Calculations with revPBE in SIESTA have given us the volume per atom, density and minimum direct gap of 15 crystals of two elements, which are set out in the table below. Unlike the other columns, the mean atomic mass was not calculated but taken from the formula of each crystal.

| crystal | volume per atom (Å³) | density (g/cm³) | mean atomic mass (u) | minimum direct gap (eV) |
|---|---|---|---|---|
| CsCl (CsCl type) | 37.8 | 3.7 | 84.18 | 5.14 |
| MgTe (wurtzite) | 35.6 | 3.5 | 75.95 | 2.50 |
| HfO2 (P3_121) | 24.9 | 4.7 | 70.16 | 4.74 |
| HfO2 (rutile) | 13.0 | 9.0 | 70.16 | 3.84 |
| BeTe (wurtzite) | 23.0 | 4.9 | 68.31 | 3.46 |
| Ta2O5 (Pmmn) | 14.3 | 7.3 | 63.13 | 3.05 |
| BeSe (wurtzite) | 17.7 | 4.1 | 43.99 | 4.28 |
| ZnO (wurtzite) | 12.5 | 5.4 | 40.69 | 1.06 |
| ScN (P6_3/mmc) | 13.8 | 3.6 | 29.48 | 1.21 |
| CaF2 (Pmc2_1) | 15.0 | 2.9 | 26.02 | 6.69 |
| ScF3 (R-3c) | 17.1 | 2.5 | 25.49 | 5.93 |
| Na2O (Pn-3m) | 22.1 | 1.5 | 20.66 | 0.69 |
| SiC (wurtzite) | 10.7 | 3.1 | 20.05 | 3.94 |
| SiO2 (P3_221) | 13.4 | 2.5 | 20.03 | 6.06 |
| B4C3 (R-3m) | 6.5 | 2.9 | 11.32 | 2.34 |

As the mean atomic mass becomes higher, the density generally becomes higher as well, though a few crystals may depart from this pattern. This tendency does not hold everywhere. MgTe has a higher mean atomic mass than ZnO (75.95 u against 40.69 u), yet its density of 3.5 g/cm³ is lower than the 5.4 g/cm³ of ZnO. Density is the mean atomic mass divided by the volume per atom, so MgTe can have heavier atoms than ZnO and still be less dense if they occupy enough space. This is the case here, with a volume per atom of 35.6 Å³ for MgTe compared with 12.5 Å³ for ZnO. The highest density in the table belongs to HfO2 (rutile) (9.0 g/cm³), and the lowest to Na2O (1.5 g/cm³).